### Density and formation energy across crystals that contain gallium

The table below has 15 crystals that contain gallium in it. The columns are density and formation energy. None of it is measured. It all comes from PBE runs in VASP.

| crystal | density (g/cm³) | formation energy (eV/atom) |
|---|---|---|
| AlGa4In3N8 (R-3m) | 7.28 | 0.067 |
| Ga3SbAs2 (Cm) | 5.15 | -0.257 |
| AlGaSbN (Pmc2_1) | 5.15 | -0.193 |
| LiGaTe2 (R-3m) | 5.49 | -0.441 |
| Al2GaSbAs2 (P3m1) | 4.23 | -0.298 |
| Ga2NiAg (Amm2) | 7.35 | -0.053 |
| Ga2Tl2Te3S (Cmcm) | 6.49 | -0.412 |
| Ga2SbP (Pmc2_1) | 4.84 | -0.232 |
| AlGaInSb3 (Imm2) | 4.96 | -0.136 |
| Sc3GaN4 (Pm-3m) | 4.82 | -1.380 |
| Ga2Sb3AsP4 (R3m) | 3.99 | 0.061 |
| Al5GaSb2As3P (Pm) | 3.87 | -0.346 |
| Al2GaInN4 (P3m1) | 5.01 | -0.714 |
| Mn3Ga4Ni9 (P4/mmm) | 8.37 | -0.280 |
| AlGa2InAsP3 (Cm) | 4.08 | -0.378 |

Which crystal has the highest density? That's Mn3Ga4Ni9, at 8.37 g/cm³. The lowest belongs to Al5GaSb2As3P, at 3.87 g/cm³. The density doesn't tell you much about the formation energy here. They aren't related in any clear way. Calculations like these do not show if all these crystals can be made. Some of them exist only on paper.